Computed formation energy, bulk modulus, estimated Vickers hardness and transverse speed of sound for crystals that contain phosphorus

Each row of the table is one of 12 crystals that contain phosphorus, and the columns give the formation energy, bulk modulus, estimated Vickers hardness and transverse speed of sound. These values were obtained by calculation with PET-OMAD-S in UPET 0.3.1.

| crystal | structure | formation energy (eV/atom) | bulk modulus (GPa) | estimated Vickers hardness (GPa) | transverse speed of sound (km/s) |
|---|---|---|---|---|---|
| Ga2In2Sb3P | R3m | -0.065 | 47.2 | 3.2 | 1.97 |
| In4Sb2AsP | Cm | -0.117 | 48.5 | 3.3 | 1.98 |
| In4SbAsP2 | Cm | -0.147 | 54.4 | 3.8 | 2.17 |
| In3As2P | Imm2 | -0.198 | 56.2 | 4.1 | 2.25 |
| Al4Sb3P | Pmm2 | -0.198 | 56.3 | 4.5 | 2.75 |
| Al2In3SbP4 | Cm | -0.258 | 64.1 | 4.7 | 2.70 |
| Ga2In5P7 | R3m | -0.234 | 68.2 | 5.0 | 2.68 |
| Al5As2P3 | R3m | -0.507 | 77.0 | 6.0 | 3.67 |
| In2B3P5 | Imm2 | -0.060 | 110.0 | 9.7 | 3.84 |
| GaB4P5 | Cm | -0.326 | 141.2 | 15.4 | 5.45 |
| B4P3N | Cm | -0.322 | 189.1 | 21.9 | 6.85 |
| B5P3N2 | R3m | -0.338 | 202.3 | 22.9 | 6.96 |

Scanning the formation energy column, you will find the largest value for In2B3P5, at -0.060 eV/atom, and the smallest for Al5As2P3, at -0.507 eV/atom. In this table, bulk modulus and formation energy tend to pull against each other, with a higher bulk modulus in most cases pairing with a lower formation energy.

The trend breaks for In2B3P5 and In3As2P: In2B3P5 has a higher bulk modulus (110.0 GPa, against 56.2 GPa for In3As2P), but the formation energy of In2B3P5 is higher, at -0.060 eV/atom against -0.198 eV/atom. The 7 crystals that contain indium have a mean formation energy of -0.154 eV/atom. For the others the mean is -0.338 eV/atom.